## Lattice parameter a and elastic constant C12: calculated values for crystals with the wurtzite structure

For 15 crystals with the wurtzite structure, the lattice parameter a and elastic constant C12 were calculated with CHGNet 0.3.0 in the chgnet package. The results are listed in the table below.

```
crystal  a (Å)  C12 (GPa)
WN       2.896     231.12
AlN      3.130     181.64
BP       3.214     120.84
ZnO      3.293     107.27
CdO      3.664      89.84
AlP      3.893      83.58
InN      3.581      74.76
CuCl     3.807      52.76
AlAs     4.025      49.31
ZnS      3.849      48.64
ZnSe     4.041      40.15
AlSb     4.360      37.54
MgS      4.047      37.03
InP      4.205      35.76
GaSb     4.330      15.78
```

- There is a general tendency for the elastic constant C12 to be lower where the lattice parameter a is larger.
- AlP and CuCl run against this tendency. Although the lattice parameter a of AlP is larger, 3.893 Å as against 3.807 Å, its elastic constant C12 (83.58 GPa) is higher than that of CuCl (52.76 GPa).
- No crystal in the table exceeds the elastic constant C12 of WN, which is 231.12 GPa, and none falls below that of GaSb, which is 15.78 GPa.